### The band gaps of crystals that contain indium, as calculated

For 10 crystals that contain indium, I calculated the band gaps with LDA in Quantum ESPRESSO, and the results are in the table below. The crystal structures were relaxed with PBEsol before these calculations. The average atomic mass column needs no calculation beyond the formula itself.

| crystal | structure | band gap (eV) | mean atomic mass (u) |
|---|---|---|---|
| GaInTe3 | C2/m | 0.0 | 113 |
| In8Cu2AgAu | P422 | 0.0 | 113 |
| InAg | P4/mmm | 0.0 | 111 |
| In8As5P3 | R3m | 0.0 | 87 |
| Zr2InCoNi | Cmmm | 0.0 | 83 |
| AlIn3P4 | R3m | 0.9 | 62 |
| Ga3In2P5 | R3m | 0.7 | 59 |
| Rb2LiInCl6 | Fm-3m | 2.7 | 51 |
| ScAl2InO6 | R3 | 3.4 | 31 |
| Al2InBN4 | Cm | 1.8 | 29 |

Averaged over the 3 crystals that contain aluminium, the band gap comes to 2.0 eV. For the rest it is 0.5 eV. There is a tendency for a larger band gap to come with a lower mean atomic mass. Compare AlIn3P4 with Ga3In2P5. The band gap of AlIn3P4 is larger (0.9 eV against 0.7 eV), and still its mean atomic mass of 62 u is higher than that of Ga3In2P5, which is 59 u.